The table lists 15 crystals of space group P4/mmm with their mean nearest-neighbour distance and density. We calculate all values with r2SCAN+D3(BJ)-ATM in the unnamed code.

```
crystal     mean nearest-neighbour distance (Å)  density (g/cm³)
NaLiH2                                     2.21              1.2
K3Ta2NbS9                                  2.61              4.2
Sr2CaTi3O9                                 2.09              4.8
BaCaTi2O6                                  2.10              5.1
K3Ta2NbSe9                                 2.74              5.5
LaScAl2O6                                  1.98              5.5
ZrTiC2                                     2.26              5.8
SrCuO2                                     2.11              5.8
La2SeS                                     2.99              6.0
Ti3NbN4                                    2.10              6.2
K3Ta2NbO9                                  2.16              6.3
KLaSn2O6                                   2.18              6.4
Zr3NbN4                                    2.24              7.5
HfTiO4                                     2.12              8.1
NbW                                        2.78             13.8
```

We find no clear link between the mean nearest-neighbour distance and the density in these crystals. K3Ta2NbSe9 and NbW have nearly the same mean nearest-neighbour distance, 2.74 Å and 2.78 Å. Their density differs clearly: 5.5 g/cm³ against 13.8 g/cm³.